### Results for crystals that contain lithium: mean nearest-neighbour distance and formation energy

The table below lists mean nearest-neighbour distance and formation energy for 10 crystals that contain lithium, all calculated with LDA in GPAW 26.7.0.

| crystal | mean nearest-neighbour distance (Å) | formation energy (eV/atom) |
|---|---|---|
| NaLiAg2Se2 (P4mm) | 2.7313 | -0.600 |
| Li5Zr2 (R-3m) | 2.6631 | 0.375 |
| LiAuPd2 (Heusler) | 2.6630 | -0.242 |
| Li2ICl (R-3m) | 2.6671 | -1.722 |
| LiNi2Sn (Heusler) | 2.5308 | -0.316 |
| LiGaO2 (Pna2_1) | 1.8880 | -2.226 |
| LiPb (CsCl type) | 3.0012 | -0.333 |
| LiC12 (P6/mmm) | 1.4897 | -0.024 |
| Li2Mg (cubic Laves) | 2.8638 | -0.010 |
| LiHgP (half-Heusler) | 2.6023 | -0.374 |

There is no obvious pattern linking the formation energy to the mean nearest-neighbour distance in these results.